## Calculated minimum direct gap and effective electron mass for crystals that contain fluorine

Calculated minimum direct gap and effective electron mass of 6 crystals that contain fluorine are collected in the table. All values were obtained with WC in Quantum ESPRESSO.

| crystal | minimum direct gap (eV) | electron mass (mₑ) |
|---|---|---|
| KSbF6 (Fm-3m) | 5.30 | 1.2 |
| LiSbF6 (Fm-3m) | 4.77 | 1.1 |
| NaSbF6 (Fm-3m) | 4.97 | 1.0 |
| KF (rock salt) | 6.25 | 0.5 |
| SrF2 (fluorite) | 7.07 | 0.5 |
| CdF2 (fluorite) | 3.34 | 0.4 |

In this table, the minimum direct gap and the effective electron mass vary largely independently of each other. In the series LiSbF6 4.77 eV, NaSbF6 4.97 eV, KSbF6 5.30 eV, the minimum direct gap rises at each step down the group. The minimum direct gap spans from 3.34 eV for CdF2 to 7.07 eV for SrF2.